## Gold-doped crystals: change in volume per atom and distance to the site's neighbours

This memo covers 12 gold-doped crystals. For each, change in volume per atom and distance to the site's neighbours were calculated with r2SCAN, using VASP.

\begin{tabular}{lrrrr}
\hline
crystal & crystal structure & defect & change in volume (\%) & mean distance to neighbours (Å) \\
\hline
WO3 & P4/nmm & Au-doped, cell of 32 atoms & -0.66 & 1.95 \\
K2PtC2 & P-3m1 & Au-doped, cell of 30 atoms & 0.66 & 1.99 \\
Ba6Ni5O15 & R32 & Au-doped, cell of 26 atoms & 3.71 & 2.02 \\
MnAl2O4 & spinel & Au-doped, cell of 28 atoms & 1.86 & 2.14 \\
Zn2HgSeS2 & P3m1 & Au-doped, cell of 36 atoms & -1.50 & 2.55 \\
MgHgSe2 & P3m1 & Au-doped, cell of 36 atoms & -0.17 & 2.60 \\
CdS & rock salt & Au-doped, cell of 32 atoms & 0.28 & 2.68 \\
Ga5Ni & I4/mcm & Au-doped, cell of 24 atoms & 3.92 & 2.71 \\
Mg2Ge & antifluorite & Au-doped, cell of 24 atoms & -0.82 & 2.77 \\
Pt & hcp & Au-doped, cell of 36 atoms & 0.32 & 2.82 \\
Ag3Pt & Cu3Au type & Au-doped, cell of 32 atoms & 0.43 & 2.89 \\
Ag & fcc & Au-doped, cell of 27 atoms & 0.06 & 2.91 \\
\hline
\end{tabular}

The change in volume per atom ranges from -1.50 % for Au-doped Zn2HgSeS2 to 3.92 % for Au-doped Ga5Ni. In this table the change in volume per atom and the distance to the site's neighbours show no clear relation.